Computed density of states near the Fermi level and work function for films that contain cobalt

What the table holds is the density of states near the Fermi level and work function of 7 films that contain cobalt, and every value comes from a BEEF-vdW calculation run in VASP. These calculations start from structures relaxed earlier with another method, namely PBEsol.

```
crystal           crystal structure                    film  DOS within 0.2 eV of the Fermi level (states/eV per atom)  work function (eV)
CoNi(11-20)                 WC type                   6.1 Å                                                       1.34                4.64
Ti2Co(100)                   I4/mmm                  11.8 Å                                                       1.08                3.91
Fe2Co5Ni2Si(110)             P4/mmm                   6.9 Å                                                       1.03                4.83
Fe3Co2(001)                  I4/mmm                  14.1 Å                                                       0.87                4.16
MnAlCo2(110)                Heusler                   6.0 Å                                                       0.84                4.85
Ta10CoNiMo8(110)                  –  9 Å, Ni at the surface                                                       0.81                4.81
Ta10CoPtMo8(110)                  –  9 Å, Pt at the surface                                                       0.74                4.87
```

As a rough rule in this table, a higher density of states near the Fermi level goes along with a smaller work function, with some exceptions. One exception is CoNi(11-20) against Ti2Co(100): CoNi(11-20) has the higher density of states near the Fermi level (1.34 states/eV per atom against 1.08 states/eV per atom), yet its work function is larger, 4.64 eV against 3.91 eV. Nothing in the table has a density of states near the Fermi level above that of CoNi(11-20), 1.34 states/eV per atom, or below that of Ta10CoPtMo8(110), 0.74 states/eV per atom. On average, the 3 crystals that contain nickel come to a density of states near the Fermi level of 1.06 states/eV per atom, while the remaining crystals average 0.88 states/eV per atom.